The following table summarizes the maximum atomic spin moment and maximum gap near the Fermi level of 9 point defects in crystals that contain oxygen, as calculated with VASP at the PBE0 level. The structures used here were obtained from a preceding relaxation with r2SCAN.

```
crystal     crystal structure                                      defect  max. spin moment of an atom (μB)  max. gap near the Fermi level (eV)
VMnCuO4                  Cmcm                  Hf-doped, cell of 28 atoms                              4.53                                1.56
Li2TaNbO6                  R3                  Mn-doped, cell of 40 atoms                              4.52                                3.07
MgNiO2                   R-3m            H interstitial, cell of 29 atoms                              1.70                                3.82
Sc3Al3WO12                 R3            O interstitial, cell of 39 atoms                              0.81                                2.17
Zr3TiO8                 I-42m  Zr vacancy (8-fold site), cell of 23 atoms                              0.69                                2.23
HfSnO4                   Pmma                                     12.5% N                              0.60                                3.50
Ta2NbSbO10                 Cm                                       10% N                              0.58                                2.97
CaSnO3                    R-3                                      25% Ga                              0.19                                4.55
ScAlO3                    R32                  Zn-doped, cell of 40 atoms                              0.17                                5.74
```

Among the crystals considered, Zn-doped ScAlO3 has the largest maximum gap near the Fermi level, at 5.74 eV, while the smallest maximum gap near the Fermi level, 1.56 eV, is obtained for Hf-doped VMnCuO4. A larger maximum atomic spin moment is generally accompanied by a smaller maximum gap near the Fermi level, although the trend is not strict. An exception is found for the H interstitial in MgNiO2 and Ta2NbSbO10 with 10% N. The maximum atomic spin moment of the H interstitial in MgNiO2 is larger (1.70 μB against 0.58 μB), yet its maximum gap near the Fermi level is larger (3.82 eV against 2.97 eV).